## Point defects in crystals that contain arsenic, computed outward shift of the neighbours and maximum shift of a host atom

This table holds outward shift of the neighbours and maximum shift of a host atom for 16 point defects in crystals that contain arsenic, all calculated in VASP at the PBE level.

```
crystal	crystal structure	defect	mean outward shift of neighbours (Å)	max. shift of a host atom (Å)
Ga2SbAs	P3m1	Sb vacancy (site 1 of 3), cell of 35 atoms	-0.417	1.14
Ga4AsPN2	P3m1	Ga vacancy (next to 3 As and 1 P), cell of 31 atoms	-0.329	0.39
Ga6Sb3As2P	Pm	Ga vacancy (site 4 of 6), cell of 23 atoms	-0.285	0.78
AlInSbAs	R3m	Sb vacancy, −1.2% biaxial strain in the (0001) plane, cell of 27 atoms	-0.252	0.72
Al2In5As7	R3m	As vacancy (site 2 of 7), cell of 41 atoms	-0.239	0.41
In3AsP2	I-4m2	P vacancy, cell of 29 atoms	-0.178	0.39
AlIn2SbAs2	Imm2	As-on-Sb antisite, cell of 30 atoms	-0.141	0.15
K2SnAs2S6	P-3	K vacancy, cell of 32 atoms	-0.071	0.39
Ni2SbAs	P-6m2	Ni vacancy, cell of 31 atoms	-0.039	0.20
FeSbAs	Pmn2_1	Fe vacancy, cell of 23 atoms	-0.023	0.14
NaCuAs	P6_3/mmc	Cu-on-Na antisite, cell of 24 atoms	-0.002	0.36
Ca3Ag3AsP2	P-6	P vacancy (next to 3 Ag and 6 Ca), cell of 26 atoms	0.015	0.05
Ga4As3P	I-42m	Ga-on-As antisite (site 1 of 2), cell of 32 atoms	0.020	0.06
Ga6SbAs2P3	P3m1	Ga-on-P antisite (site 2 of 3), cell of 36 atoms	0.021	0.04
Al2In2Sb3As	Pmm2	As-on-Al antisite (next to 2 As and 2 Sb), cell of 32 atoms	0.101	0.25
Al3Ga2InAs6	Cm	In-on-Al antisite (site 3 of 3), cell of 24 atoms	0.126	0.17
```

A larger maximum shift of a host atom generally goes with a smaller outward shift of the neighbours, though not in every case. The Cu-on-Na antisite in NaCuAs and the As-on-Sb antisite in AlIn2SbAs2 break the pattern. Maximum shift of a host atom: 0.36 Å for the Cu-on-Na antisite in NaCuAs, 0.15 Å for the As-on-Sb antisite in AlIn2SbAs2. Outward shift of the neighbours: -0.002 Å for the Cu-on-Na antisite in NaCuAs, -0.141 Å for the As-on-Sb antisite in AlIn2SbAs2, so the outward shift of the neighbours of the Cu-on-Na antisite in NaCuAs is larger. A further case runs against the trend. The Fe vacancy in FeSbAs has a maximum shift of a host atom of 0.14 Å and an outward shift of the neighbours of -0.023 Å, while the As-on-Al antisite in Al2In2Sb3As has 0.25 Å and 0.101 Å, so the As-on-Al antisite in Al2In2Sb3As has the larger maximum shift of a host atom of the two, yet its outward shift of the neighbours is larger. The largest maximum shift of a host atom in the table belongs to the Sb vacancy in Ga2SbAs (1.14 Å), the smallest to the Ga-on-P antisite in Ga6SbAs2P3 (0.04 Å).